How crystals that contain palladium compare in maximum atomic spin moment and formation energy

Here are 9 crystals that contain palladium, each with its maximum atomic spin moment and formation energy. The numbers come from calculations with r2SCAN, run in the unnamed plane-wave code.

```
crystal,structure,max. spin moment of an atom (μB),formation energy (eV/atom)
FeNi4Pd2Pt,P4mm,3.3,-0.071
Mn2PdPt,Pmmm,4.1,-0.634
FePd,R-3m,3.2,-0.033
NiPd,Fd-3m,1.0,0.063
FeCoPd2,F-43m,3.3,0.016
FePd,P4/mmm,3.3,-0.124
Mn2NiPd,P4/mmm,3.9,-0.339
HfFePd6,P4/mmm,3.7,-0.523
KEuCu5Pd5,Cmm2,6.7,-0.210
```

As a rule, the maximum atomic spin moment is smaller where the formation energy is higher. The tendency does not hold for KEuCu5Pd5 and HfFePd6. Of the two, KEuCu5Pd5 has the higher formation energy, at −0.210 eV/atom compared with −0.523 eV/atom. But its maximum atomic spin moment of 6.7 μB is larger than the 3.7 μB of HfFePd6. KEuCu5Pd5 has the largest maximum atomic spin moment in the table. The smallest belongs to NiPd.